This table lists the formation energy, volume per atom and density of 17 crystals of space group P-6m2 that contain germanium, which I calculated with SevenNet-l3i5 in SevenNet 0.13.0.

```
crystal      formation energy (eV/atom)  volume per atom (Å³)  density (g/cm³)
In2CdGeO6                       -1.3057                 13.56              6.3
Sc2NiGeN4                       -0.5887                 12.04              4.8
Sc2CuGeN4                       -0.5594                 12.28              4.8
TiPd4Ge                         -0.5549                 15.35              9.8
Sr4AlGa3Ge4                     -0.5173                 25.65              4.7
Sr4Al3GaGe4                     -0.4909                 25.73              4.3
Ni8SiGe3                        -0.3599                 11.62              8.5
CoPd2RuGe2                      -0.2062                 14.00             10.2
Pd2IrRuGe2                      -0.1883                 14.76             12.2
Ru4SiGe                         -0.1811                 13.71             10.2
ZnCr4GeC2                       -0.1772                 11.12              6.9
Co3Ge2                          -0.1496                 13.00              8.2
Mo2GeC                          -0.0974                 13.29              8.6
Ni4PtGe                         -0.0819                 12.33             11.3
MgCo4Ge                          0.0177                 12.04              7.6
SiGe                             0.0314                 21.98              3.8
Ir6GePb                          0.2729                 15.64             19.0
```

The density and the volume per atom do not follow each other in any clear way here. The density of a crystal follows from two numbers: the mean atomic mass and the volume per atom. Dividing the first (in u) by the second (in Å³) and multiplying by 1.6605 gives g/cm³. The volume per atom is largest for Sr4Al3GaGe4, at 25.73 Å³, and smallest for ZnCr4GeC2, at 11.12 Å³.

I should point out that these calculations say nothing about whether every crystal listed can actually be made. Some are known only on paper.